## Density of states near the Fermi level and net spin moment per atom for a set of crystals that contain cobalt

Collected here are the density of states near the Fermi level and net spin moment per atom of 12 crystals that contain cobalt, as obtained from r2SCAN calculations in VASP 6.6.1. Prior to the calculations reported here, each structure was relaxed with PBE. Derived from the formula alone, the mean atomic mass is not a calculated result.

| crystal | DOS within 0.2 eV of the Fermi level (states/eV per atom) | mean atomic mass (u) | net moment per atom (μB) |
|---|---|---|---|
| Fe2Co3Pt3 (P-4m2) | 0.61 | 109 | 1.6 |
| Fe4CoPt3 (I4/mmm) | 0.84 | 108 | 1.9 |
| TaCo2 (cubic Laves) | 0.76 | 100 | 1.0 |
| Fe2CoPt (R3m) | 0.53 | 91 | 2.0 |
| Co3Rh (Cmmm) | 0.83 | 70 | 1.7 |
| Co3Pd3Si2Ge (P-6) | 0.41 | 69 | 0.4 |
| Fe5Co4Pd (P4/mmm) | 0.39 | 62 | 2.3 |
| MnFe2Co7 (P3m1) | 0.77 | 58 | 2.1 |
| Fe4Co (R-3m) | 0.43 | 56 | 2.5 |
| La2TiCoO6 (Fm-3m) | 0.48 | 48 | 0.3 |
| Mg2Co (CdI2 type) | 0.37 | 36 | 0.5 |
| Sc2CoRuO6 (C2/m) | 0.35 | 35 | 0.5 |

On the whole, a higher mean atomic mass goes with a higher density of states near the Fermi level in this table. An exception to the tendency is found in Fe2Co3Pt3 and Co3Rh, where the mean atomic mass is higher for Fe2Co3Pt3 (109 u versus 70 u) while the density of states near the Fermi level of Fe2Co3Pt3 is lower (0.61 states/eV per atom versus 0.83 states/eV per atom).